## Computed band gaps for crystals that contain hafnium

Below are 8 crystals that contain hafnium. Their band gaps were calculated with r2SCAN+rVV10. The program was VASP. Structure relaxation was done separately, with r2SCAN+D3(BJ). The column with the mean atomic mass needs no calculation. The formula determines it.

| crystal | band gap (eV) | mean atomic mass (u) |
|---|---|---|
| HfPtS4 (P2/m) | 0.973 | 84 |
| ZrHf2TiSe8 (P2) | 0.374 | 94 |
| ZrHfSe4 (P2/m) | 0.654 | 98 |
| Hf2TeSe2S (Pm) | 0.256 | 112 |
| HfPtSe4 (P2/m) | 0.346 | 115 |
| Hf4Te3Se3S2 (P3m1) | 0.000 | 116 |
| HfWTe2Se2 (P-6m2) | 0.000 | 129 |
| HfPtTe4 (P2/m) | 0.000 | 147 |

Crystals with a higher mean atomic mass mostly have a smaller band gap. Not every pair follows the trend. For ZrHfSe4, the mean atomic mass is 98 u and the band gap is 0.654 eV. For ZrHf2TiSe8, they are 94 u and 0.374 eV. So ZrHfSe4 has the higher mean atomic mass but the larger band gap. Group the crystals by whether they contain tellurium. There are 4 that do, with a mean band gap of 0.064 eV. The others have a mean band gap of 0.587 eV. In HfPtS4 0.973 eV, HfPtSe4 0.346 eV, HfPtTe4 0.000 eV, one element moves down its group. The band gap decreases every time.